For 11 point defects in crystals that contain silicon we computed the defect formation energy and maximum shift of a host atom with PET-OMat-S in UPET, and the results are collected in the table.

| crystal | crystal structure | defect | defect formation energy (eV) | max. shift of a host atom (Å) |
|---|---|---|---|---|
| ZrTiSi2 | Pmn2_1 | Zr interstitial, cell of 33 atoms | 4.29 | 3.5 |
| Si2Ge3Sn | Cm | Sn interstitial, cell of 37 atoms | 2.99 | 2.6 |
| TiSi5C6 | P3m1 | Si-on-C antisite (site 3 of 6), cell of 48 atoms | 1.04 | 2.0 |
| V2SiS2N2 | P-6m2 | Si interstitial, cell of 29 atoms | 6.27 | 0.5 |
| Si | I4_1/amd | N interstitial, cell of 33 atoms | 0.14 | 0.5 |
| Si5Ge5Pb2 | P3m1 | H interstitial, cell of 37 atoms | 0.70 | 0.4 |
| BaSi2 | CdI2 type | Si-on-Ba antisite, cell of 27 atoms | 1.90 | 0.2 |
| NiPdSi2 | Pmn2_1 | Si vacancy (site 2 of 2), cell of 31 atoms | 0.80 | 0.2 |
| Si3Ge | P3m1 | Si-on-Ge antisite (site 3 of 3), cell of 48 atoms | 0.05 | 0.1 |
| Si8Ge7C | C2 | Si-on-Ge antisite (site 2 of 4), cell of 32 atoms | −0.01 | 0.1 |
| CoNi4Si10 | Immm | Co-on-Ni antisite (site 2 of 2), cell of 30 atoms | −0.50 | 0.0 |

There is a tendency in the table: a higher defect formation energy mostly comes with a larger maximum shift of a host atom. The tendency does not hold for the Si-on-Ba antisite in BaSi2 and the N interstitial in Si. The defect formation energy of the Si-on-Ba antisite in BaSi2 is higher, 1.90 eV compared with 0.14 eV, but its maximum shift of a host atom, 0.2 Å, is smaller than that of the N interstitial in Si, 0.5 Å. In the defect formation energy column the two ends are the Si interstitial in V2SiS2N2 and the Co-on-Ni antisite in CoNi4Si10: the Si interstitial in V2SiS2N2 has the highest defect formation energy with 6.27 eV, and the Co-on-Ni antisite in CoNi4Si10 the lowest defect formation energy with −0.50 eV.